The table below lists the density of states near the Fermi level and work function of 6 films that contain oxygen, as calculated with vdW-DF-cx in VASP 6.6.1. Before these calculations, the structures were relaxed with PBEsol.

| crystal | crystal structure | film | DOS within 0.2 eV of the Fermi level (states/eV per atom) | work function (eV) |
|---|---|---|---|---|
| V5Se2O8(100) | – | 11 Å, Se at the surface | 0.46 | 5.2 |
| CuO(101) | P4_2/mmc | 7.6 Å | 0.70 | 5.5 |
| VO2(100) | – | 11 Å, O at the surface | 0.47 | 5.9 |
| V5S2O8(100) | – | 11 Å, S at the surface | 0.49 | 5.9 |
| CrPbO4(010) | Cmmm | 13.4 Å | 0.42 | 6.0 |
| IrO2(100) | rutile | 11.2 Å | 0.80 | 6.2 |

Looking down the column for work function, we find the largest value for IrO2(100) (6.2 eV) and the smallest for V5Se2O8(100) (5.2 eV). The work function and the density of states near the Fermi level of these crystals do not appear to be related in any clear way.